Results for crystals of space group P2_1/c: effective electron masses

Using GPAW 26.7.0 with r2SCAN+D3(BJ), we computed effective electron masses for 8 crystals of space group P2_1/c. The values follow. Unlike the other columns, the mean atomic mass follows from the formula alone.

```
crystal  electron mass (mₑ)  mean atomic mass (u)
SnBr4                 0.729                    88
SiBr4                 0.734                    70
CuTe2I                0.753                   111
AsS                   0.827                    53
Se3Cl2                0.948                    62
GeBr4                 1.021                    78
InTeI                 1.115                   123
AuCl3                 1.982                    76
```

AuCl3 shows the largest effective electron mass here (1.982 mₑ), while SnBr4 shows the smallest (0.729 mₑ). Sorting by the mean atomic mass gives no clear trend in the effective electron mass. Going down the group, the effective electron mass changes direction: SiBr4 0.734 mₑ, GeBr4 1.021 mₑ, SnBr4 0.729 mₑ.